Calculated mean nearest-neighbour distance and density for crystals that contain palladium

For 17 crystals that contain palladium, the table gives mean nearest-neighbour distance and density. Everything in it was computed with SevenNet-l3i5 in SevenNet. The mean atomic mass column comes straight from the formula, not from the calculations.

```
crystal	mean nearest-neighbour distance (Å)	density (g/cm³)	mean atomic mass (u)
NaScPd6O8 (Pm-3)	2.111	7.1	52.2
CoPdSO (R3m)	2.092	6.7	53.4
Cr6PdRuN2 (P4/mmm)	2.065	8.0	54.7
CoPdSi2 (P2_1/m)	2.316	6.9	55.4
VNi2Pd3SiGe2 (Pm)	2.429	8.7	73.4
Fe3Co2Pd5 (C2/m)	2.599	9.9	81.8
Ni7PdPtRu3 (Pmmm)	2.539	11.2	84.6
MgPd3 (I4/mmm)	2.785	9.1	85.9
PdSe (rock salt)	2.664	8.1	92.7
SrLaPd4As4 (C2/m)	2.705	7.8	95.2
Ga2Pd3Sn2 (Cm)	2.626	8.5	99.4
Co2PdPt (P4mm)	2.661	12.8	104.8
Fe3Pd3Pt2 (P-4m2)	2.674	12.9	109.6
PdSn4 (Ccce)	2.817	7.8	116.3
Pd5PtSn8 (P2/m)	2.738	9.1	119.8
Au3Pd5 (I4/mmm)	2.837	14.2	140.4
AuPd (P4/mmm)	2.841	15.1	151.7
```

At the top end for mean nearest-neighbour distance is AuPd with 2.841 Å. At the bottom is Cr6PdRuN2 with 2.065 Å. Going up in mean nearest-neighbour distance, the mean atomic mass mostly goes up as well: a larger mean nearest-neighbour distance tends to come with a higher mean atomic mass.

A case that breaks the pattern is MgPd3. Its mean nearest-neighbour distance is larger than that of Co2PdPt (2.785 Å vs. 2.661 Å), and still its mean atomic mass is lower, 85.9 u against 104.8 u for Co2PdPt. Likewise for NaScPd6O8 and Cr6PdRuN2, the mean nearest-neighbour distance is larger for NaScPd6O8 (2.111 Å, compared with 2.065 Å for Cr6PdRuN2), and still the mean atomic mass of NaScPd6O8 is lower (52.2 u, compared with 54.7 u).